Crystals that contain tin: density, mean nearest-neighbour distance and Debye temperature

The table below lists the density, mean nearest-neighbour distance and Debye temperature of 12 crystals that contain tin, all calculated with SevenNet-0 in SevenNet 0.13.0.

```
crystal	density (g/cm³)	mean nearest-neighbour distance (Å)	elastic Debye temperature (K)
ScTi6Sn6 (P6/mmm)	6.39	2.8995	238
MgAuSn (P6_3mc)	8.23	2.8017	118
CuAgHgSnTe4 (I-4)	6.30	2.6864	124
Mn5CoSn6 (Immm)	7.74	2.6826	284
CuAgHgSnSe4 (Ama2)	6.14	2.5332	114
Sc9In2SnB3 (P-3m1)	4.22	2.5311	235
Ba3Sn2O7 (I4/mmm)	6.54	2.2657	386
La2SnPbO6 (R-3)	7.02	2.2086	294
FeSnBi2O6 (R3)	8.18	2.1388	261
GeSnCO (R3m)	5.87	2.0963	247
Ca3Ta4SnO14 (R-3m)	6.64	2.0744	499
Mg5SnO6 (Cm)	3.46	2.0133	438
```

The Debye temperature and the mean nearest-neighbour distance tend to move in opposite directions: most crystals with a higher Debye temperature have a smaller mean nearest-neighbour distance. The comparison of ScTi6Sn6 with CuAgHgSnSe4 runs against this pattern. Although ScTi6Sn6 has a higher Debye temperature (238 K versus 114 K), its mean nearest-neighbour distance of 2.8995 Å is larger than that of CuAgHgSnSe4 (2.5332 Å). Another case that runs against the tendency involves Ba3Sn2O7 and GeSnCO. The Debye temperature is higher for Ba3Sn2O7, at 386 K, than for GeSnCO, at 247 K, whereas the mean nearest-neighbour distance is larger for Ba3Sn2O7 (2.2657 Å) than for GeSnCO (2.0963 Å).